This table covers 12 crystals that contain nitrogen. Listed are minimum direct gap and effective electron mass, calculated at the LAK level with VASP 6.6.1. The calculations used structures previously relaxed with PBEsol.

```
crystal     structure  minimum direct gap (eV)  electron mass (mₑ)
AlIn4As3N2         C2                      0.3               0.053
MgSnN2           P3m1                      0.4               0.115
In3BN4             Pm                      0.6               0.123
AlGaInN3         P3m1                      1.5               0.189
InAlN2            R3m                      1.6               0.192
Ge2SnN4            Pm                      1.8               0.220
Si3Pb3N8          P-6                      0.5               0.262
Y2GaN3           P3m1                      2.1               0.320
Sc5Al2N7         C2/m                      2.0               0.341
Si3Ge3N8           R3                      4.1               0.359
Si3N4          P6_3/m                      5.6               0.496
Sc7GaN8         P-6m2                      2.1               0.582
```

At the top of the minimum direct gap range is Si3N4 with 5.6 eV. At the bottom is AlIn4As3N2 with 0.3 eV. Crystals with a larger effective electron mass mostly have a larger minimum direct gap as well. The tendency does not hold for Si3Pb3N8 and AlGaInN3. With effective electron mass values of 0.262 mₑ and 0.189 mₑ, the minimum direct gap of Si3Pb3N8 is smaller: 0.5 eV against 1.5 eV.